**Volume per atom and bulk modulus of crystals of space group Amm2 that contain phosphorus**

For 10 crystals of space group Amm2 that contain phosphorus, the table gives the volume per atom and bulk modulus as calculated with MACE-MPA-0 in MACE.

```
crystal      volume per atom (Å³)  bulk modulus (GPa)
Al2Ga2As3P                 22.810                77.5
Ga2In2Sb3P                 30.443                47.6
FeRuP                      12.451               223.5
FeCoP                      10.817               197.9
Cd2Ag2AsPO8                13.670                88.8
Ca4SbPO                    24.250                50.5
Li4Ru3MoP4                 15.686                67.1
Li4Co3MoP4                 14.056                65.0
Al4P3N                     17.793                98.1
GaIn3As3P                  27.452                58.2
```

The bulk modulus mostly decreases as the volume per atom increases: a larger volume per atom usually comes with a lower bulk modulus. Al2Ga2As3P departs from this trend: its volume per atom is larger than that of Li4Co3MoP4 (22.810 Å³ against 14.056 Å³), yet its bulk modulus is higher (77.5 GPa against 65.0 GPa). The mean volume per atom is 26.902 Å³ among the 3 crystals that contain gallium and 15.532 Å³ among the others.